### Calculated density of states near the Fermi level and work function of films that contain phosphorus

Calculations with PBEsol in GPAW 26.7.0 gave density of states near the Fermi level and work function for 16 films that contain phosphorus. The results are listed below.

| crystal | crystal structure | film | DOS within 0.2 eV of the Fermi level (states/eV per atom) | work function (eV) |
|---|---|---|---|---|
| SiP2(001) | Pa-3 | 11.4 Å | 0.10 | 5.0 |
| NbAsP(100) | – | 8 Å, As at the surface | 0.42 | 3.8 |
| Ru2AsP(010) | Pmn2_1 | 5.6 Å | 1.14 | 4.6 |
| BaNi2AsP(100) | I4mm | 5.9 Å | 0.64 | 3.4 |
| TiWAsP(010) | Imm2 | 8.3 Å | 0.56 | 4.6 |
| ZrRuP(10-10) | P-62m | 22.2 Å | 0.64 | 3.6 |
| In3AsP2(100) | I4/mmm | 5.9 Å | 0.75 | 4.7 |
| HfCu2P2(10-11) | P-3m1 | 8.6 Å | 0.44 | 5.3 |
| Co2P(010) | Pnma | 6.9 Å | 1.20 | 5.0 |
| NbMnP(010) | Pnma | 7.1 Å | 0.91 | 4.4 |
| CeIr2P2(100) | P4/nmm | 8.2 Å | 1.16 | 4.1 |
| VP(10-10) | NiAs type | 5.4 Å | 0.97 | 4.9 |
| In2AsP(11-20) | R-3m | 5.9 Å | 0.77 | 4.6 |
| WP(001) | Pnma | 12.5 Å | 0.51 | 4.9 |
| MoP(10-10) | NiAs type | 8.3 Å | 0.68 | 4.8 |
| Mn2AsP(010) | Pmc2_1 | 17.7 Å | 0.59 | 3.8 |

The work function is largest for HfCu2P2(10-11) (5.3 eV) and smallest for BaNi2AsP(100) (3.4 eV). Here the work function says little about the density of states near the Fermi level. No clear trend is seen.